### Computed elastic constant C11 and volume per atom for crystals of three elements

Using SevenNet 0.13.0 with SevenNet-0, the elastic constant C11 and volume per atom were calculated for 8 crystals of three elements, and the results are collected below. The mean atomic mass is not a calculated result but follows directly from the chemical formula.

```json
[
  {"crystal": "CoHgPb4 (I422)", "mean atomic mass (u)": 181, "C11 (GPa)": 50.6, "volume per atom (Å³)": 25.936},
  {"crystal": "Lu3ZrS4 (Pm-3m)", "mean atomic mass (u)": 93, "C11 (GPa)": 220.2, "volume per atom (Å³)": 19.007},
  {"crystal": "GaFe6Bi (P-6m2)", "mean atomic mass (u)": 77, "C11 (GPa)": 139.2, "volume per atom (Å³)": 13.869},
  {"crystal": "NbCo10Mo (R-3)", "mean atomic mass (u)": 65, "C11 (GPa)": 280.7, "volume per atom (Å³)": 11.681},
  {"crystal": "TiWC2 (P4/mmm)", "mean atomic mass (u)": 64, "C11 (GPa)": 420.1, "volume per atom (Å³)": 10.311},
  {"crystal": "CdGeP2 (I-42d)", "mean atomic mass (u)": 62, "C11 (GPa)": 85.6, "volume per atom (Å³)": 23.194},
  {"crystal": "BaRuO3 (cubic perovskite)", "mean atomic mass (u)": 57, "C11 (GPa)": 186.8, "volume per atom (Å³)": 13.454},
  {"crystal": "MgMn2Co (F-43m)", "mean atomic mass (u)": 48, "C11 (GPa)": 33.9, "volume per atom (Å³)": 13.518}
]
```

The elastic constant C11 ranges from 33.9 GPa for MgMn2Co to 420.1 GPa for TiWC2. A higher elastic constant C11 is, for the most part, accompanied by a smaller volume per atom. Lu3ZrS4 and MgMn2Co run against this tendency. The elastic constant C11 of Lu3ZrS4 is higher (220.2 GPa against 33.9 GPa), yet its volume per atom is larger (19.007 Å³ against 13.518 Å³).